# Films with (110) faces that contain phosphorus, band gap, electron affinity and ionisation energy

Below are 17 films with (110) faces that contain phosphorus with their band gap, electron affinity and ionisation energy. All values were calculated in Quantum ESPRESSO at the PBE level.

```
crystal       crystal structure                     film  band gap (eV)  electron affinity (eV)  ionisation energy (eV)
In3P2N(110)                   –   13 Å, N at the surface           0.15                    4.61                    4.76
B2SbP(110)                    –    8 Å, P at the surface           0.16                    4.74                    4.90
Ga3Sb2P(110)                  –   13 Å, P at the surface           0.20                    4.49                    4.69
In2PN(110)                    –    8 Å, N at the surface           0.21                    4.63                    4.84
Ga3SbP2(110)                  –  12 Å, Sb at the surface           0.26                    3.83                    4.09
B7As2P5(110)                  –  11 Å, As at the surface           0.35                    4.91                    5.26
B7P5N2(110)                   –   11 Å, N at the surface           0.40                    4.59                    4.99
In2SbP(110)                   –    9 Å, P at the surface           0.45                    4.41                    4.87
B3AsP2(110)                   –  10 Å, As at the surface           0.54                    4.69                    5.23
In3AsP2(110)                  –  13 Å, As at the surface           0.90                    4.06                    4.96
Ga3AsP2(110)                  –  12 Å, As at the surface           1.09                    3.95                    5.04
K3GaP2(110)                C2/c                    7.3 Å           1.17                    2.33                    3.50
GaP(110)                      –   12 Å, P at the surface           1.21                    4.12                    5.33
AlP(110)            zinc blende                   11.7 Å           1.29                    4.44                    5.73
MgGeP2(110)               I-42d                    4.1 Å           1.38                    4.27                    5.66
Ga2InP3(110)             Cmc2_1                    3.9 Å           2.12                    3.52                    5.65
Al3PN2(110)              Cmc2_1                   15.1 Å           2.36                    3.30                    5.67
```

Range of ionisation energy: from 3.50 eV for K3GaP2(110) up to 5.73 eV for AlP(110). Most crystals with a larger band gap have a higher ionisation energy too, but the trend is not strict. Against the trend, K3GaP2(110) has an ionisation energy of 3.50 eV, lower than the 4.90 eV of B2SbP(110), even though its band gap of 1.17 eV is larger than the 0.16 eV of B2SbP(110).